Calculated band gap, effective electron mass and effective hole mass of crystals of space group P1

We calculated the band gap, effective electron mass and effective hole mass of 19 crystals of space group P1 with PBEsol. The calculations used GPAW. The table gives the results.

| crystal | band gap (eV) | electron mass (mₑ) | hole mass (mₑ) |
|---|---|---|---|
| BaPb2As2O8 | 3.17 | 0.477 | 1.612 |
| HfSiGe2N4O2 | 3.08 | 0.443 | 3.501 |
| Mg4Si2GeSnO12 | 2.85 | 0.471 | 4.038 |
| ZrHf2Si3N8 | 2.60 | 1.048 | 1.537 |
| Li4Mg2Sn2SeS7 | 2.33 | 0.389 | 0.749 |
| Zn4SiGe3N8 | 2.27 | 0.222 | 0.610 |
| ZnCd3Si2Ge2O12 | 1.99 | 0.237 | 1.706 |
| Li6Sb2Se3S3 | 1.82 | 0.625 | 1.111 |
| BeAg2SiS4 | 1.59 | 0.299 | 1.345 |
| BaSr3Sn4O8 | 1.56 | 0.693 | 0.809 |
| Ba3SrSn4O8 | 1.46 | 0.672 | 0.843 |
| Mg3ZnCd2Se6 | 1.46 | 0.132 | 0.387 |
| Zr2Hf2TeSe3S4 | 1.29 | 1.137 | 1.713 |
| MgZnCd2Te2S2 | 1.20 | 0.122 | 0.279 |
| Ga4InAs2P3 | 1.03 | 0.066 | 0.145 |
| Zn4TeSe2S | 0.82 | 0.111 | 0.259 |
| Be2SiGeAs2P2 | 0.56 | 0.300 | 0.262 |
| Cu4SiGeS6 | 0.48 | 0.150 | 0.359 |
| Ge2Sn2TeSeS2 | 0.32 | 0.410 | 0.827 |

The effective hole mass largely follows the effective electron mass. Crystals with a larger effective electron mass mostly show a larger effective hole mass. An exception is BaSr3Sn4O8. Its effective electron mass of 0.693 mₑ is larger than the 0.237 mₑ of ZnCd3Si2Ge2O12. Its effective hole mass of 0.809 mₑ is smaller than the 1.706 mₑ of ZnCd3Si2Ge2O12. On average, the effective electron mass is 0.876 mₑ for the 3 crystals that contain hafnium. For the rest, it is 0.336 mₑ.